Calculated distance to the site's neighbours, change in volume per atom and maximum gap near the Fermi level of point defects in crystals that contain carbon

Here you will find 11 point defects in crystals that contain carbon with their distance to the site's neighbours, change in volume per atom and maximum gap near the Fermi level, each value calculated using PBEsol as implemented in VASP 6.6.1.

| crystal | crystal structure | defect | mean distance to neighbours (Å) | change in volume (%) | max. gap near the Fermi level (eV) |
|---|---|---|---|---|---|
| C | R-3m | 6.25% P, +0.5% biaxial strain in the (111) plane | 1.678 | 4.41 | 3.063 |
| MgAl2C2 | P-3m1 | Sn-doped, cell of 30 atoms | 2.209 | 3.20 | 1.587 |
| ZrSiC2 | R3m | In-doped, cell of 28 atoms | 2.295 | 2.84 | 1.032 |
| Na2MgC2O6 | R-3 | B-doped, cell of 44 atoms | 1.364 | 0.86 | 4.305 |
| SnC | P6_3mc | B-doped, cell of 32 atoms | 2.205 | 0.86 | 0.619 |
| TiSi4C5 | R3m | Al-doped, cell of 40 atoms | 1.995 | 0.84 | 0.667 |
| SiC | wurtzite | H-doped, cell of 48 atoms | 2.109 | 0.49 | 1.437 |
| Na2PdC2 | P-3m1 | Sr-doped, −1.2% biaxial strain in the (0001) plane, cell of 30 atoms | 2.667 | −0.05 | 0.767 |
| Si3SnC4 | P3m1 | In-doped, cell of 32 atoms | 2.132 | −0.24 | 0.769 |
| SiSnC2 | P-4m2 | 12.5% N | 2.063 | −0.49 | 0.267 |
| TiSi5C6 | P3m1 | 20% P | 1.859 | −0.68 | 0.443 |

Looking down the table, you will see that a larger change in volume per atom mostly comes with a larger maximum gap near the Fermi level, although not in every case. There are exceptions, In-doped Si3SnC4 among them. Its maximum gap near the Fermi level (0.769 eV) is larger than that of B-doped SnC (0.619 eV), while its change in volume per atom (−0.24 %) is smaller than that of B-doped SnC (0.86 %). At 4.41 %, C with 6.25% P tops the table in change in volume per atom, while TiSi5C6 with 20% P sits at the bottom with −0.68 %.